The table lists the volume per atom and density of 11 crystals of space group Cm, calculated with MACE-MPA-0+D3(BJ) in MACE. The mean atomic mass is not a calculated quantity. It follows directly from the chemical formula.

```
crystal      volume per atom (Å³)  mean atomic mass (u)  density (g/cm³)
Mg2Be4P3N                   12.12                    19             2.62
Mg2BrCl3                    23.33                    39             2.79
Na2TiZnSe3S                 23.69                    54             3.75
Ti3GeO8                     11.81                    29             4.03
Na2ZnSnSe3S                 24.62                    62             4.21
Ga2SiGeO7                   10.97                    32             4.84
TaNb2VO10                   13.69                    41             5.00
Ga3TeSe2                    26.04                    82             5.26
Li4Nb4SO7                   10.55                    34             5.35
MgCd2HgSe4                  28.35                    96             5.61
W3MoS8                      17.66                    75             7.08
```

In most cases the mean atomic mass is higher where the volume per atom is larger. Compared with Li4Nb4SO7, Mg2Be4P3N has a larger volume per atom (12.12 Å³ against 10.55 Å³), while its mean atomic mass is lower (19 u against 34 u). Among the listed crystals, volume per atom is largest for MgCd2HgSe4 (28.35 Å³) and smallest for Li4Nb4SO7 (10.55 Å³). For the subset of 4 crystals that contain selenium, the mean volume per atom is 25.68 Å³. For the remaining crystals it is 14.30 Å³.